### Computed density, lattice parameter a and band gap of crystals of space group Pmm2 that contain nitrogen

We calculate the density, lattice parameter a and band gap of 6 crystals of space group Pmm2 that contain nitrogen with WC, using SIESTA, and collect the results in the table below. We take the mean atomic mass directly from the formula, not from the calculations.

```
crystal    density (g/cm³)  a (Å)  mean atomic mass (u)  band gap (eV)
GaIn3As3N             5.76   4.02                  81.6           0.00
GaIn3N4               6.84   3.66                  58.8           0.00
Sc3GaN4               4.24   3.60                  32.6           1.02
GaAl3N4               4.18   3.32                  25.8           2.49
TaNb2VN4              9.63   2.90                  59.2           0.00
TaNb3N4               9.94   2.89                  64.5           0.36
```

The density spans from 4.18 g/cm³ for GaAl3N4 to 9.94 g/cm³ for TaNb3N4. In most cases a higher mean atomic mass comes with a higher density. A comparison of GaIn3As3N and TaNb2VN4 runs against this tendency. GaIn3As3N has the higher mean atomic mass of the two (81.6 u against 59.2 u), while its density (5.76 g/cm³) is lower than that of TaNb2VN4 (9.63 g/cm³). Density is mean atomic mass over volume per atom. The atoms of GaIn3As3N are heavier than those of TaNb2VN4, but they also take up more room, 23.51 Å³ against 10.21 Å³. This larger volume makes GaIn3As3N the less dense crystal. The mean atomic mass barely separates GaIn3N4 (58.8 u) from TaNb2VN4 (59.2 u), while the density does: 6.84 g/cm³ against 9.63 g/cm³.